FLEUR was used to calculate density of states at the Fermi level and net spin moment per atom at the PW91 level for 6 crystals of three elements, and the table reports the values obtained. Structures used in these calculations had been relaxed with PBE. The mean atomic mass is not a calculated result. It follows directly from the chemical formula.

| crystal | structure | DOS at the Fermi level (states/eV per atom) | mean atomic mass (u) | net moment per atom (μB) |
|---|---|---|---|---|
| YMn2Sb2 | P-3m1 | 1.6 | 88.46 | 1.62 |
| IrMoO4 | Cmmm | 0.4 | 58.69 | 0.16 |
| GdMn2Sb2 | P-3m1 | 1.8 | 102.13 | 3.03 |
| LuMn2Sb2 | P-3m1 | 1.5 | 105.67 | 1.60 |
| HfVN2 | P-3m1 | 0.5 | 64.36 | 0.29 |
| ScMn2Sb2 | P-3m1 | 0.7 | 79.67 | 1.21 |

Of all entries, GdMn2Sb2 has the largest net spin moment per atom, 3.03 μB, and IrMoO4 the smallest, 0.16 μB. In this table, net spin moment per atom and density of states at the Fermi level give identical orderings of the crystals.